# Computed volume per atom, Debye temperature, Young's modulus and bulk modulus of crystals that contain carbon

What follows is a table of 9 crystals that contain carbon with their volume per atom, Debye temperature, Young's modulus and bulk modulus. None of the values is measured. All were calculated at the PET-MAD-S 1.6 level using UPET 0.3.1.

| crystal | structure | volume per atom (Å³) | elastic Debye temperature (K) | Young's modulus (GPa) | bulk modulus (GPa) |
|---|---|---|---|---|---|
| TiWCN | Pmm2 | 10.20 | 695.81 | 526.60 | 280.94 |
| Nb2VCN2 | C2 | 10.40 | 780.92 | 478.13 | 273.95 |
| TaW2CN2 | P-6m2 | 10.49 | 499.72 | 426.54 | 290.54 |
| Ti2VC3 | Immm | 9.82 | 868.04 | 400.16 | 238.41 |
| Ta4CN | P31m | 13.53 | 402.28 | 328.61 | 253.71 |
| NbSi2C3 | P3m1 | 11.59 | 738.87 | 285.50 | 204.26 |
| HfSiC2 | R3m | 13.11 | 414.37 | 165.98 | 157.87 |
| Si4Ge4SnC | Cm | 19.78 | 426.42 | 135.31 | 85.72 |
| Ge7C | P3m1 | 20.08 | 361.05 | 117.92 | 77.12 |

As a rule, though not a strict one, the crystals with a higher Debye temperature are those with a smaller volume per atom. Nb2VCN2 does not fit this tendency: its Debye temperature is higher than that of TiWCN (780.92 K against 695.81 K), yet its volume per atom is larger (10.40 Å³ against 10.20 Å³). The 4 crystals that contain nitrogen have a mean volume per atom of 11.15 Å³, the others one of 14.88 Å³. The volume per atom spans from 9.82 Å³ for Ti2VC3 up to 20.08 Å³ for Ge7C.